Density and band gap in a set of crystals that contain potassium

For 8 crystals that contain potassium, I computed the density and band gap with VASP 6.6.1 at the TM level, and the results are collected in the following table.

| crystal | density (g/cm³) | band gap (eV) |
|---|---|---|
| KCdP (P4/nmm) | 4.05 | 0.726 |
| RbKNb2O6 (I4mm) | 5.06 | 1.617 |
| KNbO3 (P4mm) | 4.59 | 1.646 |
| KTaO3 (cubic perovskite) | 6.94 | 2.200 |
| KTaO3 (Cmmm) | 6.64 | 2.259 |
| KNbO3 (R3m) | 4.57 | 2.484 |
| KLiNb2O6 (R3) | 4.39 | 3.142 |
| KTaO3 (R-3) | 5.87 | 4.695 |

The density ranges from 4.05 g/cm³ for KCdP to 6.94 g/cm³ for KTaO3 (cubic perovskite). In this table, the density and the band gap show no clear relation to each other.